This page collects calculated shear modulus and mean nearest-neighbour distance for 12 crystals of space group R-3m. The calculations were carried out in SevenNet 0.13.0 at the SevenNet-0+D3(BJ) level.

```
crystal      shear modulus (GPa)  mean nearest-neighbour distance (Å)
KNa4LiSb2                      9                                3.028
KNa4AuSb2                      6                                3.003
CdBr2                          8                                2.803
BaTl2O2                        7                                2.653
SrTl2O2                       12                                2.566
RbKSn2O3                      16                                2.334
Zr3Hf2O10                     99                                2.194
La3YZr4O14                    77                                2.163
ScGa6InN8                     84                                2.141
Cs2CdTe2O6                    16                                2.141
Y4HfSi3O14                   101                                1.918
In4Si3GeO14                   85                                1.889
```

Among the listed crystals, the mean nearest-neighbour distance is largest for KNa4LiSb2, at 3.028 Å, and smallest for In4Si3GeO14, at 1.889 Å. Crystals with a larger mean nearest-neighbour distance tend to have a lower shear modulus. This does not hold for every pair. Zr3Hf2O10 has a larger mean nearest-neighbour distance than Cs2CdTe2O6 (2.194 Å against 2.141 Å), but a higher shear modulus (99 GPa against 16 GPa). For La3YZr4O14 and Cs2CdTe2O6, almost equal values of mean nearest-neighbour distance are found, 2.163 Å and 2.141 Å, while the shear modulus differs clearly: 77 GPa against 16 GPa.